## Computed volume per atom and refractive index at 589 nm for a set of crystals that contain gallium

Each row of the table is one of 6 crystals that contain gallium, with its volume per atom and refractive index at 589 nm as obtained from LAK calculations in VASP.

```
crystal      structure  volume per atom (Å³)  refractive index at 589 nm
Li8Al3GaRh4      P-43m                 13.61                       1.725
Li8AlGa3Rh4      P-43m                 13.66                       1.709
Li4AlGaRh2       P-4m2                 13.63                       1.724
Ga2Mo3          P4/mbm                 15.81                       3.380
Ga2TeSeS            Cc                 28.79                       2.765
Li2GaRh          F-43m                 13.70                       1.742
```

The two ends of the refractive index at 589 nm column are Ga2Mo3, whose value of 3.380 is the highest, and Li8AlGa3Rh4, whose value of 1.709 is the lowest. As a general tendency, the volume per atom and the refractive index at 589 nm rise together: crystals whose volume per atom is larger usually have a higher refractive index at 589 nm. One exception is Li8AlGa3Rh4 compared with Li8Al3GaRh4: its volume per atom is larger, 13.66 Å³ against 13.61 Å³, but its refractive index at 589 nm of 1.709 is lower than the 1.725 of Li8Al3GaRh4. Among the crystals, 3 contain aluminium. Their mean refractive index at 589 nm is 1.719, compared with 2.629 for the remaining ones.